## Crystals of two elements: band gaps

For 15 crystals of two elements we calculated the band gaps with PBE+D3, using CP2K 2026.2. The results are collected in the table below. The crystal structures used in these calculations had previously been relaxed with PBEsol. It should be borne in mind that the mean atomic mass is determined by the formula and not by the calculations.

| crystal | structure | mean atomic mass (u) | band gap (eV) |
|---|---|---|---|
| AgAu6 | C2/m | 184.24 | 0.000 |
| CdAg | WC type | 110.14 | 0.000 |
| InAg4 | P-6m2 | 109.26 | 0.000 |
| Ag5As | R32 | 102.38 | 0.000 |
| LaCu2 | P6/mmm | 88.67 | 0.000 |
| LiSb2 | Cmcm | 83.49 | 0.000 |
| BiF3 | Pnma | 66.49 | 5.014 |
| SiSe2 | I-42d | 62.01 | 2.276 |
| GaP | zinc blende | 50.35 | 1.605 |
| SrSi2 | I4_1/amd | 47.93 | 0.000 |
| GaN | wurtzite | 41.87 | 1.917 |
| Ga2O3 | C2/m | 37.49 | 2.246 |
| CaO | rock salt | 28.04 | 3.688 |
| Al2O3 | R-3c | 20.39 | 5.988 |
| SiC | P6_3mc | 20.05 | 2.409 |

Crystals that contain oxygen, of which there are 3, show a mean band gap of 3.974 eV, against 1.102 eV for the rest of the table. Crystals with a larger band gap generally have a lower mean atomic mass. BiF3 and GaN depart from this pattern: with 5.014 eV against 1.917 eV, BiF3 has the larger band gap, yet its mean atomic mass of 66.49 u is higher than the 41.87 u found for GaN.